Debye temperature and formation energy of crystals that contain sulfur

Using VASP with r2SCAN, I obtained Debye temperature and formation energy for 7 crystals that contain sulfur. These are listed in the table.

```
crystal,structure,elastic Debye temperature (K),formation energy (eV/atom)
Hg3SeS2,Imm2,152,-0.2069
InTlS2,I4/mcm,172,-0.6872
GaHgSbS,R3m,221,-0.2862
Cd2TeS,P4/mmm,247,-0.4537
SnS,rock salt,292,-0.3960
Al2GaAg3S6,P31m,322,-0.7279
SrS,rock salt,341,-2.4681
```

I find the highest Debye temperature for SrS (341 K) and the lowest for Hg3SeS2 (152 K). In most cases a higher formation energy goes along with a lower Debye temperature. SnS and InTlS2 are an exception. SnS has the higher formation energy (−0.3960 eV/atom against −0.6872 eV/atom). Yet its Debye temperature is higher, at 292 K against 172 K.